**Results for films that contain hafnium: surface energy and ionisation energy**

Listed below are 13 films that contain hafnium with their surface energy and ionisation energy. All values were calculated with PBEsol, using VASP.

```
crystal         crystal structure   film  surface energy (J/m²)  ionisation energy (eV)
Li2HfF6(10-10)              P-31m  4.3 Å                    0.3                     8.7
HfSiO4(110)              I4_1/amd  4.7 Å                    1.4                     7.9
HfSnO4(110)                I4_1md  4.8 Å                    1.3                     7.8
HfTiO4(100)                  C2/m  6.0 Å                    0.7                     7.7
HfGeO4(001)                I4_1/a  7.9 Å                    1.2                     7.6
HfWN2O2(010)                   Pc  5.0 Å                    0.5                     7.4
ZrHfO4(100)                 I-4m2  8.0 Å                    1.0                     6.8
Hf2In2O7(010)                C2/m  4.5 Å                    1.0                     6.6
Li2HfO3(010)                 C2/c  4.5 Å                    3.0                     4.9
SrHfSb2(11-20)               R-3m  4.2 Å                    0.7                     4.3
HfO2(010)                P2_12_12  5.1 Å                    2.7                     4.0
HfC(10-10)                 P6_3mc  9.8 Å                    2.2                     3.4
BaHfO2(11-20)                 R3m  5.5 Å                    0.2                     2.2
```

Li2HfO3(010) has the highest surface energy in the table, at 3.0 J/m², and BaHfO2(11-20) the lowest, at 0.2 J/m². In this set, the ionisation energy does not follow the surface energy in any clear way.